This table holds calculated mean nearest-neighbour distance and density for 8 crystals of space group I4/m. The calculations were done in UPET at the PET-OMAD-S+D3(BJ) level. Mind that the mean atomic mass is not calculated here. It is fixed by the chemical formula.

\begin{tabular}{lrrr}
\hline
crystal & mean nearest-neighbour distance (Å) & density (g/cm³) & mean atomic mass (u) \\
\hline
Sr2MgWO6 & 2.06 & 6.6 & 47.94 \\
Mg5TeSe4 & 2.65 & 4.6 & 56.50 \\
Sr2HfTiO6 & 2.08 & 6.7 & 49.76 \\
Ba2CaTeO6 & 2.17 & 6.1 & 53.83 \\
Sr2VIrO6 & 2.02 & 7.6 & 51.44 \\
Ba2CaMoO6 & 2.11 & 5.9 & 50.67 \\
YAl4N5 & 1.97 & 4.7 & 26.69 \\
Ba2CaWO6 & 2.12 & 6.9 & 59.46 \\
\hline
\end{tabular}

The largest mean nearest-neighbour distance in the table belongs to Mg5TeSe4, at 2.65 Å. The smallest belongs to YAl4N5, at 1.97 Å. Crystals with a larger mean nearest-neighbour distance mostly have a higher mean atomic mass as well. The tendency does not hold for Sr2HfTiO6 and Sr2VIrO6. With 2.08 Å against 2.02 Å, Sr2HfTiO6 has the larger mean nearest-neighbour distance, but with 49.76 u against 51.44 u, its mean atomic mass is lower.